## Films with (11-20) faces: mean nearest-neighbour distance and density of states near the Fermi level

The following table contains calculated values of the mean nearest-neighbour distance and density of states near the Fermi level for 11 films with (11-20) faces. The calculations were carried out in VASP 6.6.1 with PBEsol.

```
crystal          crystal structure   film  mean nearest-neighbour distance (Å)  DOS within 0.2 eV of the Fermi level (states/eV per atom)
CoRh(11-20)                   R-3m  3.9 Å                                2.400                                                       1.81
Ce2NiSi3(11-20)              P-6m2  6.0 Å                                2.496                                                       1.65
ZnCuO2(11-20)                 P3m1  4.8 Å                                1.863                                                       0.92
LiCdO2(11-20)                 R-3m  8.0 Å                                2.032                                                       0.89
Zr2InC(11-20)             P6_3/mmc  6.7 Å                                2.368                                                       0.78
MoP(11-20)                 WC type  6.4 Å                                2.392                                                       0.75
Al3Co(11-20)                  R-3m  8.4 Å                                2.463                                                       0.71
Al3CoCu(11-20)                P3m1  6.1 Å                                2.404                                                       0.56
ZrVWC2(11-20)                  R3m  4.6 Å                                2.032                                                       0.55
Na3N(11-20)                 P6/mmm  4.4 Å                                2.364                                                       0.33
InSb2P3(11-20)               P-6m2  9.2 Å                                2.501                                                       0.32
```

The values of the mean nearest-neighbour distance and of the density of states near the Fermi level show no evident relation to each other in this table. For Ce2NiSi3(11-20) and InSb2P3(11-20), the mean nearest-neighbour distance is almost equal (2.496 Å and 2.501 Å), while the density of states near the Fermi level is clearly not (1.65 states/eV per atom and 0.32 states/eV per atom).